Calculations with PBE in the unnamed plane-wave code provide the maximum zone-centre phonon frequency without LO shift, electronic permittivity and static permittivity of the 8 crystals that contain nitrogen shown in the table below.

```json
[
  {"crystal": "Sc2InN3 (Immm)", "max. phonon at Γ, no LO shift (cm⁻¹)": 531.01, "electronic relative permittivity": 9.6, "static relative permittivity": 50.1},
  {"crystal": "ScAlGaN3 (C2/c)", "max. phonon at Γ, no LO shift (cm⁻¹)": 679.61, "electronic relative permittivity": 7.9, "static relative permittivity": 61.2},
  {"crystal": "Y2Sc3GaN6 (R3)", "max. phonon at Γ, no LO shift (cm⁻¹)": 623.34, "electronic relative permittivity": 6.9, "static relative permittivity": 25.4},
  {"crystal": "YGa5N6 (P3m1)", "max. phonon at Γ, no LO shift (cm⁻¹)": 716.56, "electronic relative permittivity": 6.6, "static relative permittivity": 12.4},
  {"crystal": "InAlN2 (Cm)", "max. phonon at Γ, no LO shift (cm⁻¹)": 681.12, "electronic relative permittivity": 6.2, "static relative permittivity": 11.3},
  {"crystal": "BC2N (P222_1)", "max. phonon at Γ, no LO shift (cm⁻¹)": 1223.66, "electronic relative permittivity": 5.7, "static relative permittivity": 6.7},
  {"crystal": "ZrSi5N8 (I-4)", "max. phonon at Γ, no LO shift (cm⁻¹)": 940.00, "electronic relative permittivity": 5.4, "static relative permittivity": 13.0},
  {"crystal": "SiPN3 (Amm2)", "max. phonon at Γ, no LO shift (cm⁻¹)": 1103.90, "electronic relative permittivity": 4.4, "static relative permittivity": 9.0}
]
```

Crystals with a higher electronic permittivity tend, on the whole, to have a lower maximum zone-centre phonon frequency without LO shift. ScAlGaN3 departs from this trend. Its electronic permittivity is higher than that of Y2Sc3GaN6 (7.9 against 6.9), yet its maximum zone-centre phonon frequency without LO shift is higher (679.61 cm⁻¹ against 623.34 cm⁻¹). Of the crystals in the table, 3 contain scandium. Their mean maximum zone-centre phonon frequency without LO shift is 611.32 cm⁻¹, while that of the remaining crystals is 933.05 cm⁻¹.